Calculations with LDA in Elk supply the minimum direct gaps of 10 crystals of space group P3m1 that contain selenium, which the following table sets side by side. The structures come from an earlier relaxation with PBEsol. The mean atomic mass is simple arithmetic on the formula, not an output of the calculations.

| crystal | minimum direct gap (eV) | mean atomic mass (u) |
|---|---|---|
| HgPbSeS | 0.349 | 130 |
| MgCd2Te2Se | 0.696 | 97 |
| BeCd2Te2Se | 0.450 | 95 |
| ZnCd5Se4S2 | 0.439 | 84 |
| ZnCdSe2 | 0.501 | 84 |
| MgCd2Se3 | 0.804 | 81 |
| Zn3HgSe2S2 | 0.561 | 77 |
| ZnCdSeS | 0.977 | 72 |
| Mg3HgSe2S2 | 0.969 | 62 |
| MgCdSeS | 1.488 | 62 |

Crystals with a larger minimum direct gap mostly have a lower mean atomic mass. Compare MgCd2Te2Se with ZnCd5Se4S2. The minimum direct gap is larger for MgCd2Te2Se, 0.696 eV against 0.439 eV, and still the mean atomic mass of MgCd2Te2Se is higher: 97 u against 84 u. On average, the minimum direct gap comes to 0.989 eV for the 4 crystals that contain magnesium and to 0.546 eV for the rest. Between HgPbSeS, at 0.349 eV, and MgCdSeS, at 1.488 eV, lie the minimum direct gaps of all the other crystals.